We report the mean nearest-neighbour distance, Young's modulus and band gap of 10 crystals that contain lithium, calculated at the PBEsol level with the unnamed code. Values of the mean atomic mass are derived from the formula rather than from the calculations.

\begin{tabular}{lrrrr}
\hline
crystal & mean nearest-neighbour distance (Å) & Young's modulus (GPa) & mean atomic mass (u) & band gap (eV) \\
\hline
NaLiH2 (P4/mmm) & 2.226 & 62.0 & 8.0 & 3.5 \\
Li4AsH (I4\_1/a) & 1.974 & 29.1 & 17.3 & 0.9 \\
Li2ZnAl (F-43m) & 2.660 & 95.4 & 26.6 & 0.0 \\
Li2InBS4 (I-4) & 2.124 & 60.8 & 33.5 & 3.0 \\
LiCuS (P-42m) & 2.373 & 96.6 & 34.2 & 0.7 \\
LiGa2 (fluorite) & 2.539 & 24.0 & 48.8 & 0.0 \\
Li2PbO2 (P2\_12\_12\_1) & 1.974 & 54.2 & 50.6 & 1.9 \\
LiTa2CuO6 (R-3) & 1.980 & 196.9 & 52.8 & 1.0 \\
LiIn2BiSe2 (I-4m2) & 2.629 & 34.8 & 100.6 & 0.0 \\
LiTa2AgTe6 (C2/m) & 2.777 & 72.7 & 124.2 & 0.0 \\
\hline
\end{tabular}

The highest Young's modulus in the table belongs to LiTa2CuO6 (196.9 GPa), and the lowest to LiGa2 (24.0 GPa). The Young's modulus and the mean nearest-neighbour distance do not appear to be related in any systematic way here.